This table reports the mean nearest-neighbour distance and surface energy of 17 films that contain phosphorus, calculated with PET-MAD-S 1.6 using UPET 0.3.1.

```
crystal	crystal structure	film	mean nearest-neighbour distance (Å)	surface energy (J/m²)
Ca4AsPI2(010)	C2/m	8.7 Å	2.893	0.74
Ca2P(10-11)	R-3m	10.6 Å	2.786	0.67
Ca3Ag3AsP2(10-10)	P-62m	6.0 Å	2.670	1.09
ScP(11-20)	P6_3/mmc	9.2 Å	2.586	1.57
SrPdP(11-20)	P6_3/mmc	8.2 Å	2.578	1.10
AlIn4As4P(11-20)	R3m	6.4 Å	2.543	0.68
Nb2AsP(010)	Imm2	5.1 Å	2.518	2.59
GaInSbP(11-20)	R3m	6.4 Å	2.500	0.44
AlInSbP(11-20)	R3m	6.4 Å	2.463	0.67
AlIn2As2P(010)	Cm	6.3 Å	2.457	0.74
AlIn3P4(11-20)	P3m1	10.2 Å	2.457	0.67
MoP(11-20)	WC type	9.7 Å	2.411	2.54
WP2(100)	C2/m	14.9 Å	2.405	1.58
Al5Sb2P3(11-20)	R3m	4.1 Å	2.364	0.57
Li3PS4(100)	I-42m	5.5 Å	2.138	0.51
Al4PN3(11-20)	P3m1	8.2 Å	1.902	1.17
AlBPN(11-20)	R3m	6.3 Å	1.697	1.54
```

The lowest surface energy is found for GaInSbP(11-20) (0.44 J/m²), the highest surface energy for Nb2AsP(010) (2.59 J/m²). Comparing the mean nearest-neighbour distance with the surface energy across the table reveals no systematic trend.